Work function and density of states near the Fermi level of films that contain silicon

The table below gives work function and density of states near the Fermi level for 16 films that contain silicon. All values were obtained from PBE calculations carried out in CP2K. The calculations start from structures that had been relaxed with LDA.

```
crystal         crystal structure                     film  work function (eV)  DOS within 0.2 eV of the Fermi level (states/eV per atom)
CoSi2(111)               fluorite                   12.2 Å                 5.0                                                       0.51
PdPtSi2(010)               Pmc2_1                   11.9 Å                 4.8                                                       0.49
Si4GeC(010)                  Imm2                    5.4 Å                 4.8                                                       0.46
CoNiSi4(11-20)               R-3m                    3.7 Å                 4.8                                                       0.49
MoSiGe(100)                Pmn2_1                    5.0 Å                 4.7                                                       0.59
PdSi(001)                    Pnma                    9.1 Å                 4.7                                                       0.46
TiVCo2Si2(010)             P2_1/m                    7.2 Å                 4.6                                                       1.07
Ni2SiGe(001)                 P2_1                   13.7 Å                 4.6                                                       0.42
NiSi2(111)               fluorite                    9.3 Å                 4.6                                                       0.30
TaSi2(0001)                P6_222                    4.4 Å                 4.5                                                       0.58
CoNiSiGe(010)              Pmc2_1                    5.7 Å                 4.4                                                       0.44
TiWSi4(110)                  F222                    8.0 Å                 4.4                                                       0.49
Ta2Si(101)                 I4/mcm                    3.9 Å                 4.2                                                       0.84
TiTaSi2(100)                    –  10 Å, Ti at the surface                 4.1                                                       0.62
TiSi2(001)                   Fddd                    6.3 Å                 3.8                                                       0.86
HfSi(100)                    Pnma                   17.0 Å                 2.7                                                       0.43
```

The work function does not follow the density of states near the Fermi level in any evident way here. A mean density of states near the Fermi level of 0.76 states/eV per atom is found for the 4 crystals that contain titanium, compared with 0.50 states/eV per atom for the rest. The density of states near the Fermi level ranges from 0.30 states/eV per atom for NiSi2(111) to 1.07 states/eV per atom for TiVCo2Si2(010).